Calculated volume per atom and band gap of crystals that contain lithium

The table lists the volume per atom and band gap of 12 crystals that contain lithium, all calculated with PBE+rVV10L in VASP 6.6.1.

```
crystal             volume per atom (Å³)  band gap (eV)
LiInSe2 (Pna2_1)                   26.57            1.6
LiInSe2 (R-3m)                     21.69            0.8
Li4TiS4 (I-42m)                    20.23            2.4
Li2TiCu2S4 (Cm)                    18.46            1.5
Li2TiCu2S4 (I-42m)                 18.06            1.4
CaLi4CdGe2 (R-3m)                  17.76            0.0
CaLi4CdSi2 (R-3m)                  17.01            0.0
LiRh (WC type)                     13.22            0.0
LiBiO3 (R-3c)                      12.38            0.5
LiNbO3 (R-3c)                      10.97            2.3
LiTaO3 (R-3c)                      10.80            3.2
LiGaO2 (P4/mmm)                     8.59            0.8
```

The band gap does not follow the volume per atom in any clear way within this set. Of all entries, LiInSe2 (Pna2_1) shows the largest volume per atom and LiGaO2 the smallest volume per atom.